**Calculated volume per atom and formation energy of crystals that contain tantalum**

We calculated the volume per atom and formation energy of 11 crystals that contain tantalum with WC, using GPAW 26.7.0, and collected the results in the table. Mean atomic masses were taken from the formulas, not from the calculations.

| crystal | volume per atom (Å³) | formation energy (eV/atom) | mean atomic mass (u) |
|---|---|---|---|
| Na2TaNbO6 (R3) | 11.92 | -2.636 | 41.6 |
| TaMoC2 (P-6) | 11.36 | -0.011 | 75.2 |
| TaWMo2As4 (P-6m2) | 20.30 | 0.440 | 107.0 |
| TaWMo2P4 (P-6m2) | 17.87 | -0.079 | 85.1 |
| ZrTaC2 (P-6) | 13.16 | -0.052 | 74.0 |
| TiTaW2 (Pmmm) | 16.15 | -0.022 | 149.1 |
| TaAl5 (P6_322) | 16.07 | -0.165 | 52.6 |
| TaNbC2 (P-6) | 11.96 | -0.124 | 74.5 |
| Ba2TaSnO6 (Fm-3m) | 14.85 | -2.607 | 67.0 |
| TaGe (zinc blende) | 24.31 | 1.076 | 126.8 |
| TiTa2CN2 (P-6m2) | 10.57 | -1.044 | 75.0 |

In most cases a crystal with a higher formation energy than another also has a higher mean atomic mass. One pair that goes against it is TaWMo2As4 (formation energy 0.440 eV/atom, mean atomic mass 107.0 u) and TiTaW2 (formation energy -0.022 eV/atom, mean atomic mass 149.1 u). TaWMo2As4 has the higher formation energy, yet its mean atomic mass is lower. The formation energy ranges from -2.636 eV/atom for Na2TaNbO6 up to 1.076 eV/atom for TaGe.